Table 1 lists the elastic constant C11 and shear modulus of 9 crystals that contain tin. I calculated all values with r2SCAN+D3(BJ) in the unnamed plane-wave code.

```json
[
  {"crystal": "SnTe2", "structure": "P4_2/nmc", "C11 (GPa)": 63, "shear modulus (GPa)": 10},
  {"crystal": "CdSnP2", "structure": "I-42d", "C11 (GPa)": 95, "shear modulus (GPa)": 32},
  {"crystal": "SnS2", "structure": "P4_2/nmc", "C11 (GPa)": 106, "shear modulus (GPa)": 15},
  {"crystal": "SnSeS", "structure": "P3m1", "C11 (GPa)": 122, "shear modulus (GPa)": 21},
  {"crystal": "GeSnSe2S2", "structure": "P3m1", "C11 (GPa)": 128, "shear modulus (GPa)": 22},
  {"crystal": "BeSnP2", "structure": "I-42d", "C11 (GPa)": 136, "shear modulus (GPa)": 56},
  {"crystal": "PtSnS4", "structure": "P3m1", "C11 (GPa)": 166, "shear modulus (GPa)": 27},
  {"crystal": "MoSiSn", "structure": "P3_212", "C11 (GPa)": 293, "shear modulus (GPa)": 105},
  {"crystal": "MgSnO3", "structure": "R-3", "C11 (GPa)": 314, "shear modulus (GPa)": 87}
]
```

As a rule, though not without exception, a crystal with a higher elastic constant C11 also has a higher shear modulus here. I find a departure from this tendency in SnSeS and CdSnP2. The elastic constant C11 is 122 GPa for SnSeS and 95 GPa for CdSnP2, so it is higher for SnSeS, yet the shear modulus of SnSeS, 21 GPa, is lower than the 32 GPa of CdSnP2.